Debye temperature, elastic constant C11, maximum zone-centre phonon frequency without LO shift and density of crystals that contain zinc

The table lists the Debye temperature, elastic constant C11, maximum zone-centre phonon frequency without LO shift and density of 10 crystals that contain zinc, calculated with PET-OMat-S in UPET 0.3.1.

| crystal | elastic Debye temperature (K) | C11 (GPa) | max. phonon at Γ, no LO shift (cm⁻¹) | density (g/cm³) |
|---|---|---|---|---|
| ZnIr3N (Pm-3m) | 278.83 | 351 | 285.1 | 16.0 |
| Ti2ZnPd (P4mm) | 363.33 | 163 | 290.2 | 7.1 |
| Zn4Ni (Im-3m) | 309.22 | 103 | 291.0 | 6.2 |
| Zn5HgS6 (P3m1) | 306.77 | 102 | 332.4 | 4.7 |
| Mg3Zn3SeS5 (P3m1) | 322.62 | 93 | 384.9 | 3.2 |
| MgZn2Se3 (I-4m2) | 260.92 | 89 | 310.6 | 4.4 |
| ZnHgSe2 (P6_3mc) | 189.89 | 71 | 212.8 | 6.5 |
| ZnCd7Se8 (P3m1) | 188.21 | 66 | 205.6 | 5.3 |
| CaZnSn2 (P4/mmm) | 207.36 | 64 | 204.0 | 5.8 |
| ZnCd7Te8 (P3m1) | 158.30 | 53 | 168.5 | 5.5 |

The Debye temperature and the elastic constant C11 tend to rise together across the table. Mg3Zn3SeS5 and ZnIr3N are one exception to this tendency: Mg3Zn3SeS5 has the higher Debye temperature (322.62 K against 278.83 K), yet its elastic constant C11 is lower (93 GPa against 351 GPa).